Exercise: comparing electron affinity, ionisation energy and layer spacing across sheets that contain selenium

In this exercise we look at 15 sheets that contain selenium. For each one, the electron affinity, ionisation energy and layer spacing were calculated with LDA, using GPAW.

| crystal | form | electron affinity (eV) | ionisation energy (eV) | layer spacing (Å) |
|---|---|---|---|---|
| InSe | 2 layers | 4.7 | 5.81 | 8.232 |
| GaSe | parallel, Se over Se | 4.0 | 5.80 | 8.587 |
| HfSeS | turned 180°, S over S | 5.3 | 5.80 | 5.959 |
| Ga2SeS | 4 layers | 4.3 | 5.78 | 7.864 |
| ZrSe2 | 2 layers | 5.5 | 5.63 | 5.944 |
| Bi2TeSe2 | 3 layers | 5.1 | 5.60 | 9.484 |
| HfSe2 | 3 layers | 5.4 | 5.53 | 5.992 |
| AlSe | 4 layers | 4.3 | 5.52 | 8.072 |
| MoSe2 | 2 layers | 4.2 | 5.30 | 6.341 |
| WSe2 | turned 180°, Se over a hollow | 3.9 | 5.29 | 6.564 |
| Bi2Te2Se | 2 layers | 4.9 | 5.25 | 9.808 |
| PtSe2 | 2 layers | 4.8 | 4.96 | 4.839 |
| WSeS | 2 layers | 3.7 | 4.71 | 6.200 |
| MoTeSe | 2 layers | 3.8 | 4.36 | 6.381 |
| WTeSe | 4 layers | 3.7 | 4.33 | 6.583 |

Of all the crystals listed, Bi2Te2Se has the largest layer spacing, 9.808 Å, while PtSe2 has the smallest, 4.839 Å. Comparing electron affinity with layer spacing, we find no clear relation between the two in this table.